Here we compare formation energy, mean nearest-neighbour distance, density and maximum zone-centre phonon frequency without LO shift for 17 crystals of three elements. The values come from calculations with SevenNet-l3i5+D3(BJ), run in SevenNet.

```
crystal   structure  formation energy (eV/atom)  mean nearest-neighbour distance (Å)  density (g/cm³)  max. phonon at Γ, no LO shift (cm⁻¹)
HgIBr         P-4m2                     -0.5946                                 2.76            6.017                                   140
CuAgBr2        P3m1                     -0.3429                                 2.49            5.382                                   184
GaIn5Se6         Cm                     -0.4906                                 2.61            5.355                                   246
Cu5Cl4F      I4/mmm                     -0.3431                                 2.28            4.964                                   260
Sn3SeS5        P3m1                     -0.5063                                 2.60            4.741                                   331
Rb2PtGe2      P-3m1                      0.0747                                 2.73            4.210                                   387
SrZn3O4        R-3m                     -1.6262                                 2.22            6.342                                   509
MgHg4O5         R3m                     -0.6503                                 2.14            8.983                                   536
Mg3HgF8        Pmmm                     -3.0034                                 2.02            4.623                                   590
YScF6         P-3m1                     -4.0209                                 2.17            3.801                                   592
Rb2PtSi2      P-3m1                      0.2356                                 2.68            3.580                                   631
CaTiO3         P4mm                     -3.1781                                 1.99            3.834                                   639
Sc4GeO8        C2/m                     -3.0872                                 1.98            4.033                                   687
Mg2GeO4       P-3m1                     -2.3683                                 1.86            3.970                                   769
MgTiO3         P4mm                     -2.7702                                 1.88            3.204                                   821
Ga2SiO5        Pnnm                     -2.2301                                 1.74            4.331                                  1019
TiSiO4        P-6m2                     -2.8466                                 1.67            1.861                                  1143
```

Formation energy spans from -4.0209 eV/atom for YScF6 to 0.2356 eV/atom for Rb2PtSi2. So Rb2PtSi2 has the highest formation energy and YScF6 the lowest formation energy. Mean nearest-neighbour distance and formation energy tend to move together. Where the mean nearest-neighbour distance is larger, the formation energy is mostly higher. Take YScF6 and Ga2SiO5. YScF6 has the larger mean nearest-neighbour distance, 2.17 Å against 1.74 Å. But its formation energy is lower, -4.0209 eV/atom against -2.2301 eV/atom. A mean formation energy of -2.9316 eV/atom holds for the 3 crystals that contain titanium. The remaining crystals average -1.3538 eV/atom. By mean nearest-neighbour distance, MgHg4O5 and YScF6 are almost equal (2.14 Å and 2.17 Å). By formation energy, they are not: -0.6503 eV/atom against -4.0209 eV/atom.